## Computed longitudinal speed of sound and shear modulus across crystals of space group Cm

Using the chgnet package with CHGNet 0.3.0, we obtained the longitudinal speed of sound and shear modulus of 10 crystals of space group Cm, listed below. Unlike the other columns, the mean atomic mass follows from the composition.

```
crystal,longitudinal speed of sound (km/s),shear modulus (GPa),mean atomic mass (u)
Ta3SbN4O4,5.5,46.2,65
W3MoO12,5.8,45.0,52
MgMnSO,6.0,33.0,32
Hf2TiNbO8,5.2,27.4,52
ZnCdO2,4.8,24.8,52
ZnCoO2,5.0,24.3,39
MgCdCo4O6,4.8,20.9,39
Ca2Fe2BrClO4,4.6,18.6,37
CdCo2O3,4.5,18.4,46
MgCdCu4O6,4.8,8.2,41
```

MgMnSO shows the highest longitudinal speed of sound in the table, at 6.0 km/s, while CdCo2O3 shows the lowest, at 4.5 km/s. Crystals with a higher shear modulus tend to have a higher longitudinal speed of sound as well. The trend does not hold for Ta3SbN4O4 and MgMnSO. Although Ta3SbN4O4 has the higher shear modulus (46.2 GPa versus 33.0 GPa), its longitudinal speed of sound of 5.5 km/s is lower than the 6.0 km/s of MgMnSO. On average, the longitudinal speed of sound is 4.7 km/s for the 4 crystals that contain cadmium and 5.3 km/s for the others.